### Surface energy and mean nearest-neighbour distance across a set of films that contain nickel

Here are 14 films that contain nickel with their surface energy and mean nearest-neighbour distance. Every value comes from a PET-OMat-S calculation in UPET.

| crystal | crystal structure | film | surface energy (J/m²) | mean nearest-neighbour distance (Å) |
|---|---|---|---|---|
| Al3Ni(010) | C2/m | 6.9 Å | 1.12 | 2.5562 |
| NiPt(11-20) | R-3m | 4.0 Å | 2.13 | 2.5488 |
| NiRu5(100) | Pmn2_1 | 5.4 Å | 2.96 | 2.5196 |
| ZnNi(110) | P4/mmm | 9.6 Å | 1.59 | 2.4867 |
| MnCoNiPd(110) | Pmm2 | 8.5 Å | 1.61 | 2.4733 |
| Fe2CoNi(100) | I-4m2 | 5.3 Å | 2.44 | 2.4597 |
| ZrTiNiSi3(010) | Amm2 | 3.7 Å | 1.50 | 2.4310 |
| VNi2(010) | Immm | 3.5 Å | 2.81 | 2.4255 |
| Fe3Ni2(100) | C2/m | 5.8 Å | 2.20 | 2.3571 |
| CoNiSi2Ge2(11-20) | R3m | 7.8 Å | 1.14 | 2.3567 |
| MnNi(10-10) | R-3m | 3.5 Å | 2.36 | 2.3497 |
| NiAs2(010) | Pnnm | 5.8 Å | 0.89 | 2.3462 |
| NiPtSiGe(010) | P2_1/m | 7.1 Å | 1.31 | 2.3182 |
| Ni2Si(001) | Pnma | 7.0 Å | 2.11 | 2.2955 |

Plot mean nearest-neighbour distance against surface energy for this set and you get a scatter without an obvious trend. The highest surface energy belongs to NiRu5(100), at 2.96 J/m², and the lowest surface energy to NiAs2(010), at 0.89 J/m².